**Computed lattice parameter a and density for crystals of space group P4mm that contain ruthenium**

Here are the lattice parameter a and density of 11 crystals of space group P4mm that contain ruthenium. None of these values is taken from experiment: each comes from my own PBEsol calculation in GPAW 26.7.0.

```
crystal      a (Å)  density (g/cm³)
CuPtRuMo9     3.91             11.5
TaAlCoRu      3.07             11.2
Ti3Ta2CuRu4   3.06             11.1
RuWSi3Ge      3.24              9.0
Ti2Al3RhRu4   3.02              8.3
Ti2Al3AgRu4   3.04              8.1
Al6CoRhRu4    4.18              7.8
Al4CoRh2Ru    2.95              7.7
RuSbO3        4.03              7.3
CoPt2RuSi8    3.89              7.2
Al9AgIrRu     3.90              6.0
```

Sorting the crystals by lattice parameter a does not bring their density into any recognisable order.

A calculation of this type does not tell me whether a crystal can be made, and some of those listed exist only on paper.